## Calculated density of states near the Fermi level and Fermi velocity of crystals of space group R-3m that contain silicon

For 7 crystals of space group R-3m that contain silicon we calculated the density of states near the Fermi level and Fermi velocity with PBE, using FLEUR MaX-R8.1. The results are collected in the table below. Prior to these calculations, all structures were relaxed with PBEsol. The column for mean atomic mass requires no calculation, since it is fixed by the formula of each crystal.

```
crystal  DOS within 0.2 eV of the Fermi level (states/eV per atom)  mean atomic mass (u)  mean Fermi velocity (×10⁵ m/s)
BaSi2                                                          0.5                  64.5                           3.727
HfNbSi2                                                        0.6                  81.9                           4.014
Ti2SiC                                                         0.5                  34.0                           4.096
SrSi2                                                          0.2                  47.9                           4.354
YSi2                                                           0.4                  48.4                           5.539
MoSiN2                                                         0.3                  38.0                           5.671
CdSi2                                                          0.3                  56.2                          11.286
```

In general, the Fermi velocity tends to be lower where the density of states near the Fermi level is higher. This tendency is not without exceptions. MoSiN2 has a higher density of states near the Fermi level than SrSi2 (0.3 states/eV per atom against 0.2 states/eV per atom), yet its Fermi velocity is higher (5.671 ×10⁵ m/s against 4.354 ×10⁵ m/s).